Table of lattice parameter a and density for crystals of space group P4_132

This table lists the lattice parameter a and density of 11 crystals of space group P4_132, which I calculated with PBEsol in VASP 6.6.1. Note on the mean atomic mass: it is derived from the formula, not from the calculations.

| crystal | mean atomic mass (u) | a (Å) | density (g/cm³) |
|---|---|---|---|
| Mn | 55 | 5.942 | 8.69 |
| CaSi2 | 32 | 6.321 | 2.53 |
| Zn3Ru2 | 80 | 6.542 | 9.45 |
| Co | 59 | 5.956 | 9.27 |
| V3Al2N | 37 | 6.563 | 5.19 |
| EuSi2 | 69 | 6.330 | 5.45 |
| Mg3Ru2 | 55 | 6.883 | 5.60 |
| V3Ga2N | 51 | 6.528 | 7.31 |
| Fe | 56 | 5.995 | 8.61 |
| SrSi2 | 48 | 6.496 | 3.48 |
| NaSi2 | 26 | 6.366 | 2.04 |

In this table Mg3Ru2 reaches the largest lattice parameter a, 6.883 Å, while Mn has the smallest lattice parameter a, 5.942 Å. Across this table, the lattice parameter a shows no clear dependence on the density.